For 10 crystals of space group P-4m2 that contain oxygen, we calculated the net spin moment per atom, volume per atom and formation energy with PBE+U, using VASP 6.6.1, and the results are collected in the table below.

```
crystal      net moment per atom (μB)  volume per atom (Å³)  formation energy (eV/atom)
Mn7Cd4CoO16                      1.07                  12.2                       -1.65
ZnCr3Fe8O16                      1.00                  11.3                       -1.73
MnCr8Co3O16                      0.36                  11.0                       -2.18
Mn3CdRh8O16                      0.18                  12.0                       -1.37
MgAl8Co3O16                      0.11                   9.8                       -3.00
Ni9Cu3O16                        0.11                  10.1                       -1.00
Mn8Zn3NiO16                      0.07                  11.2                       -1.89
CoNi11O16                        0.04                  10.1                       -1.07
SrMn4O6                          0.00                  12.2                       -1.97
Zn3Fe8SnO16                      0.00                  11.4                       -1.71
```

The net spin moment per atom does not follow the volume per atom in any evident way across this set.